### Computed volume per atom and maximum zone-centre phonon frequency without LO shift for a set of crystals of four elements

For each of the 10 crystals of four elements below, the volume per atom and maximum zone-centre phonon frequency without LO shift were calculated with MACE-MPA-0, using MACE.

| crystal | structure | volume per atom (Å³) | max. phonon at Γ, no LO shift (cm⁻¹) |
|---|---|---|---|
| Rb2NaSbI6 | P4/mmm | 47.160 | 163.9 |
| Zn5PbTe5Se | P3m1 | 31.253 | 184.2 |
| Co3Pd3PtW | P-4m2 | 13.739 | 211.1 |
| In4Sb2AsP | Cm | 32.013 | 284.2 |
| Al2CuAg2Ir | P-4m2 | 18.242 | 290.0 |
| ErNiRuSi2 | I-4m2 | 15.728 | 386.2 |
| Ba2BiPO6 | Fm-3m | 14.066 | 664.3 |
| Cs2LaTa2O8 | P4/mmm | 17.986 | 842.9 |
| MgTaNbO6 | P-42_1m | 11.841 | 855.0 |
| Sc2Al5BN8 | P3m1 | 11.020 | 1058.4 |

In terms of maximum zone-centre phonon frequency without LO shift, Sc2Al5BN8 comes top with 1058.4 cm⁻¹ and Rb2NaSbI6 bottom with 163.9 cm⁻¹. On the whole, the volume per atom tends to be smaller where the maximum zone-centre phonon frequency without LO shift is higher.

Cs2LaTa2O8 and Co3Pd3PtW run against this trend. The maximum zone-centre phonon frequency without LO shift of Cs2LaTa2O8 is higher (842.9 cm⁻¹ versus 211.1 cm⁻¹), while its volume per atom is larger (17.986 Å³ versus 13.739 Å³). Among the 3 crystals that contain oxygen, the maximum zone-centre phonon frequency without LO shift averages 787.4 cm⁻¹. Among the remaining crystals it averages 368.3 cm⁻¹.